Overview of the calculated maximum gap near the Fermi level and maximum atomic spin moment of point defects in crystals that contain oxygen

For 10 point defects in crystals that contain oxygen, the maximum gap near the Fermi level and maximum atomic spin moment were calculated with PBEsol using VASP, and the results are given in the table.

```
crystal    crystal structure                               defect  max. gap near the Fermi level (eV)  max. spin moment of an atom (μB)
MgAl2O4                 Cmcm           Cd-doped, cell of 70 atoms                                 4.5                             0.222
LaAlO3                  Cmcm           Mg-doped, cell of 30 atoms                                 4.2                             0.147
ScInSi2O7                 C2           Sb-doped, cell of 33 atoms                                 2.0                             0.207
RbHf2GaO6             P4/mmm  Ga-on-Hf antisite, cell of 30 atoms                                 1.7                             0.218
HfTiO4                  P2/c                               25% Bi                                 1.3                             0.193
Mg3Zn4O7                  Cm                              7.14% N                                 1.1                             0.403
BaSb2O6                P-31m    Sb interstitial, cell of 28 atoms                                 0.8                             0.223
BaTiO3                   R3m                              16.7% N                                 0.7                             0.533
BaSrTi2O6               Pmm2           Fe-doped, cell of 40 atoms                                 0.7                             1.652
Ga2O3                   R-3c                             8.33% As                                 0.6                             0.328
```

Crystals with a larger maximum atomic spin moment tend to have a smaller maximum gap near the Fermi level. The tendency does not hold for Cd-doped MgAl2O4 and HfTiO4 with 25% Bi. With a maximum atomic spin moment of 0.222 μB, Cd-doped MgAl2O4 exceeds HfTiO4 with 25% Bi (0.193 μB), but its maximum gap near the Fermi level, 4.5 eV, is larger than that of HfTiO4 with 25% Bi, 1.3 eV. The 3 crystals that contain barium have a mean maximum gap near the Fermi level of 0.7 eV, compared with 2.2 eV for the remaining crystals.